Table of band gap and mean nearest-neighbour distance for crystals that contain oxygen

Listed below are the calculated band gap and mean nearest-neighbour distance of 14 crystals that contain oxygen. The calculations were done with r2SCAN+rVV10 in VASP.

```
crystal	structure	band gap (eV)	mean nearest-neighbour distance (Å)
PdH12N6O4	C2/m	0.170	1.1194
CuO2	Fmmm	0.000	1.8015
SiGe2SnO8	Immm	2.850	1.8445
LiGaO2	I4_1/amd	4.170	1.9691
MgSnO3	P4mm	1.911	1.9977
GeSn3O6	R3	2.857	2.0291
LiHg3O2	R-3m	0.000	2.0363
YAgO3	P6_3cm	0.000	2.0811
Zn2GeSn3O6	P4mm	1.393	2.0900
SrTiO3	R3m	2.262	2.0932
LaAgO3	P6_3cm	0.000	2.1160
CeO2	fluorite	2.180	2.3478
Cd2SO	P4/mmm	0.550	2.5176
Y3InO	Pm-3m	0.000	2.5750
```

At the two ends of the range in mean nearest-neighbour distance are Y3InO, with 2.5750 Å, and PdH12N6O4, with 1.1194 Å. We find no clear connection between the mean nearest-neighbour distance and the band gap for these crystals. MgSnO3 and LiHg3O2 have nearly the same mean nearest-neighbour distance (1.9977 Å and 2.0363 Å), but their band gap differs clearly: 1.911 eV for MgSnO3 and 0.000 eV for LiHg3O2.